Bulk modulus, volume per atom and minimum optical phonon frequency of crystals of space group Ima2

In the table below, 17 crystals of space group Ima2 are listed together with their bulk modulus, volume per atom and minimum optical phonon frequency, which were calculated with MACE-MPA-0 using MACE.

```
crystal    bulk modulus (GPa)  volume per atom (Å³)  min. optical phonon at Γ (cm⁻¹)
Ba2ZnBiAs               31.70                  35.0                               38
K2MnPI                  18.29                  33.2                               36
Hf2TeS3                 36.14                  25.4                               45
ZrTaSi                 161.12                  17.7                               69
HfTaSi                 188.54                  17.4                               76
FeSiPb                  88.69                  17.3                               61
ZrWSi                  190.20                  16.5                               76
TaNbSi                 244.31                  16.2                               89
TiTaSi                 177.43                  15.8                               87
MgZn2HgO4               96.49                  14.4                               27
TiCoMo                 191.80                  14.1                               91
Ta2NbC3                258.97                  12.4                               74
CoPtB                  255.80                  10.6                               63
CoPdB                  208.17                  10.3                               57
FeNiB                  235.05                   8.9                              121
FeCoB                  239.47                   8.8                              149
CoNiB                  246.32                   8.7                              137
```

For most entries, a higher minimum optical phonon frequency is accompanied by a higher bulk modulus. This does not hold for TiCoMo and CoPtB. The minimum optical phonon frequency of TiCoMo is higher (91 cm⁻¹ against 63 cm⁻¹), but its bulk modulus is lower (191.80 GPa against 255.80 GPa). The tendency is also not followed by FeNiB and Ta2NbC3. For FeNiB, the minimum optical phonon frequency (121 cm⁻¹) is higher than for Ta2NbC3 (74 cm⁻¹), but the bulk modulus (235.05 GPa) is lower than for Ta2NbC3 (258.97 GPa). Averaged over the 3 crystals that contain iron, the minimum optical phonon frequency is 110 cm⁻¹, and averaged over the others, 69 cm⁻¹. The highest minimum optical phonon frequency in the table is found for FeCoB (149 cm⁻¹), the lowest for MgZn2HgO4 (27 cm⁻¹).